The table lists the calculated maximum atomic spin moment and volume per atom of 8 crystals of space group P3m1, obtained at the PBEsol level with VASP 6.6.1. The mean atomic mass in the table was not a result of the calculations. It followed directly from the chemical formula.

\begin{tabular}{lrrr}
\hline
crystal & mean atomic mass (u) & max. spin moment of an atom (μB) & volume per atom (Å³) \\
\hline
GdLuO3 & 76 & 6.77 & 13.030 \\
FeCo4Ni3 & 58 & 2.14 & 10.447 \\
Co4Ag5Sn3 & 94 & 1.71 & 15.592 \\
HfCo2Cu & 90 & 1.70 & 13.350 \\
VSnPbC & 97 & 1.40 & 20.205 \\
FeMoBiP & 98 & 1.30 & 16.182 \\
In4CoCu3 & 89 & 1.27 & 17.737 \\
Ce2AsN & 92 & 0.79 & 25.003 \\
\hline
\end{tabular}

Broadly, the crystals with the larger volumes per atom were those with the smaller maximum atomic spin moments. One exception was GdLuO3 compared with FeCo4Ni3. Its volume per atom was larger, at 13.030 Å³ versus 10.447 Å³, but its maximum atomic spin moment, at 6.77 μB, was larger than the 2.14 μB of FeCo4Ni3. For the 4 crystals that contain cobalt, the average volume per atom was 14.281 Å³. The remaining crystals averaged 18.605 Å³.